Calculated gap between filled and empty levels and maximum atomic spin moment of point defects in crystals that contain lanthanum

For 6 point defects in crystals that contain lanthanum, the table gives the gap between filled and empty levels and maximum atomic spin moment obtained from LDA calculations in VASP. All calculations start from structures previously relaxed with r2SCAN.

| crystal | crystal structure | defect | gap between filled and empty levels (eV) | max. spin moment of an atom (μB) |
|---|---|---|---|---|
| LaAlO3 | R-3c | Hg-doped, cell of 70 atoms | 0.0 | 0.231 |
| La2MgCoO6 | R-3 | Ir-doped, cell of 40 atoms | 0.0 | 1.094 |
| LaGaO3 | R-3c | Pb-doped, cell of 40 atoms | 0.0 | 0.230 |
| LaTaO4 | Cmc2_1 | Ba-doped, cell of 24 atoms | 0.1 | 0.326 |
| La2MgGeO6 | R-3 | Bi-doped, cell of 70 atoms | 0.2 | 0.208 |
| LaNbO4 | I4_1/a | Re-doped, cell of 48 atoms | 0.3 | 1.309 |

The maximum atomic spin moment gives no clear indication of the gap between filled and empty levels here.